SIESTA 5.4.2 calculations at the PBEsol level gave the surface energy and work function of the 10 films with (0001) faces listed here.

| crystal | crystal structure | film | surface energy (J/m²) | work function (eV) |
|---|---|---|---|---|
| In3Ni2(0001) | P-3m1 | 5.3 Å | 1.253 | 4.261 |
| Li2AgP(0001) | P6_3/mmc | 7.7 Å | 0.545 | 1.937 |
| Ti3Ag(0001) | P6_3/mmc | 9.6 Å | 2.021 | 3.864 |
| GaRu3(0001) | P6_3/mmc | 4.3 Å | 2.027 | 4.774 |
| Mg3Sn(0001) | P6_3/mmc | 7.8 Å | 0.628 | 3.360 |
| LiAg3(0001) | P6_3/mmc | 11.7 Å | 1.034 | 4.054 |
| TiNi3(0001) | P6_3/mmc | 18.5 Å | 2.644 | 4.803 |
| Mg(0001) | R-3m | 5.2 Å | 0.757 | 3.196 |
| ZnAlGa(0001) | R-3m | 6.9 Å | 0.808 | 4.173 |
| Sb(0001) | R-3m | 14.7 Å | 0.333 | 4.168 |

The work function is largest for TiNi3(0001) (4.803 eV) and smallest for Li2AgP(0001) (1.937 eV). Crystals with a larger work function mostly have a higher surface energy. Compare ZnAlGa(0001) and Ti3Ag(0001): the work function is 4.173 eV against 3.864 eV, the surface energy 0.808 J/m² against 2.021 J/m², so ZnAlGa(0001) combines a larger work function with a surface energy that is lower. Mean work function: 3.285 eV for the 3 crystals that contain silver, 4.105 eV for the rest.